I calculated the distance to the site's neighbours and change in volume per atom of 16 point defects in crystals that contain scandium with PBEsol in VASP and list the results in the table below.

\begin{tabular}{lrrrr}
\hline
crystal & crystal structure & defect & mean distance to neighbours (Å) & change in volume (\%) \\
\hline
ScTaB4 & Pmmm & 12.5\% P & 1.943 & 6.3 \\
Sc2SeSO & P6\_3mc & 8.33\% Ca & 2.284 & 3.2 \\
ScInN2 & R-3m & 25\% C & 2.374 & 2.3 \\
ScCuTeO & Pmm2 & 12.5\% Ca & 2.203 & 2.0 \\
ScAl2 & cubic Laves & Cd-doped, cell of 24 atoms & 2.696 & 1.1 \\
ScPO4 & I4\_1/amd & Si-doped, cell of 36 atoms & 1.628 & 0.9 \\
Sc3In2N5 & R-3m & 6.67\% C & 2.274 & 0.7 \\
Y2ScInN4 & R-3m & Sn-doped, cell of 32 atoms & 2.321 & 0.2 \\
Sc2Al3In2N7 & R3m & 25\% Si & 2.048 & -0.1 \\
NaScO2 & I4\_1/amd & Mg-doped, cell of 32 atoms & 2.200 & -0.2 \\
YSc2GaN4 & Pmmm & O-doped, cell of 32 atoms & 2.317 & -0.3 \\
ScPdSb & Imm2 & Cu-doped, +0.75\% biaxial strain in the (110) plane, cell of 24 atoms & 2.713 & -0.4 \\
ScGa2InO6 & R3 & Al-doped, cell of 40 atoms & 1.947 & -0.8 \\
MgSc6CdC2 & Fm-3m & Sn-doped, cell of 40 atoms & 3.177 & -0.8 \\
Sc3AlInN5 & Cm & Ga-doped, cell of 30 atoms & 2.200 & -0.9 \\
Sc3In5N8 & Cmm2 & 20\% Zn & 2.037 & -3.0 \\
\hline
\end{tabular}

In terms of change in volume per atom, ScTaB4 with 12.5% P (6.3 %) and Sc3In5N8 with 20% Zn (-3.0 %) mark the two ends of the set. Within this table, the change in volume per atom and the distance to the site's neighbours appear to be unrelated.